For 7 single layers that contain selenium, the following table gives the minimum direct gap and energy above the bulk. These values come from calculations with PBE+D3(BJ), carried out in VASP.

```
crystal	minimum direct gap (eV)	energy above the bulk (J/m²)
HgPbTeSe	0.4	0.3
W2Mo2TeSe7	1.5	0.6
W3Se2S4	1.9	0.6
Hf3TeSe5	1.3	0.4
PdPtTe2Se2	0.9	0.9
Pt4TeSe4S3	0.8	0.7
Nb2W3Se5S5	0.2	0.6
```

In this table, the energy above the bulk and the minimum direct gap show no clear relation to each other. Of all the crystals in the table, PdPtTe2Se2 has the highest energy above the bulk, at 0.9 J/m², whereas HgPbTeSe has the lowest energy above the bulk, at 0.3 J/m².